Results for films with (11-20) faces that contain carbon: work function and surface energy

Each of the 10 films with (11-20) faces that contain carbon in the table has its work function and surface energy listed, as calculated with PBEsol in VASP.

```json
[
  {"crystal": "GePb2C(11-20)", "crystal structure": "R3m", "film": "6.1 Å", "work function (eV)": 3.345, "surface energy (J/m²)": -0.1},
  {"crystal": "Si4GeC(11-20)", "crystal structure": "P3m1", "film": "5.4 Å", "work function (eV)": 4.840, "surface energy (J/m²)": 0.8},
  {"crystal": "Si3C(11-20)", "crystal structure": "R3m", "film": "6.7 Å", "work function (eV)": 4.810, "surface energy (J/m²)": 1.1},
  {"crystal": "Si3GeSn2C4(11-20)", "crystal structure": "R3m", "film": "5.1 Å", "work function (eV)": 4.767, "surface energy (J/m²)": 1.4},
  {"crystal": "Ti2InC(11-20)", "crystal structure": "P6_3/mmc", "film": "6.2 Å", "work function (eV)": 3.558, "surface energy (J/m²)": 2.4},
  {"crystal": "VSiC2(11-20)", "crystal structure": "P3m1", "film": "4.7 Å", "work function (eV)": 4.636, "surface energy (J/m²)": 2.4},
  {"crystal": "Ta2AlC(11-20)", "crystal structure": "R-3m", "film": "6.2 Å", "work function (eV)": 3.827, "surface energy (J/m²)": 2.8},
  {"crystal": "TiAl2W3C2(11-20)", "crystal structure": "P3m1", "film": "6.0 Å", "work function (eV)": 4.039, "surface energy (J/m²)": 2.9},
  {"crystal": "TaNb3C4(11-20)", "crystal structure": "R-3m", "film": "6.3 Å", "work function (eV)": 4.130, "surface energy (J/m²)": 3.5},
  {"crystal": "TiNbC2(11-20)", "crystal structure": "R-3m", "film": "4.6 Å", "work function (eV)": 3.948, "surface energy (J/m²)": 3.8}
]
```

Knowing the surface energy of a crystal in this table tells little about its work function.